# Crystals of space group P3m1 that contain rhodium compared by lattice parameter a and elastic constant C13

For 9 crystals of space group P3m1 that contain rhodium, the table gives the lattice parameter a and elastic constant C13 as calculated with r2SCAN in the unnamed plane-wave code.

| crystal | a (Å) | C13 (GPa) |
|---|---|---|
| Cu2RhIr | 2.6587 | 135.8 |
| CuAgRhIr | 2.7131 | 120.3 |
| Cu2AgRh | 2.6852 | 105.4 |
| Ag2RhIr | 2.7633 | 105.3 |
| TiAl2Rh | 2.8981 | 104.3 |
| Al2CuRh | 2.7994 | 92.7 |
| Al2RhIr | 2.8152 | 92.0 |
| Al3CoRh | 4.0785 | 92.0 |
| AlRh | 2.8154 | 87.0 |

Al3CoRh has the largest lattice parameter a in the table, 4.0785 Å, and Cu2RhIr has the smallest lattice parameter a, 2.6587 Å. The lattice parameter a and the elastic constant C13 mostly move in opposite directions in this table. The tendency fails for TiAl2Rh against Al2RhIr: the lattice parameter a of TiAl2Rh is larger (2.8981 Å versus 2.8152 Å), and still its elastic constant C13 is higher (104.3 GPa versus 92.0 GPa).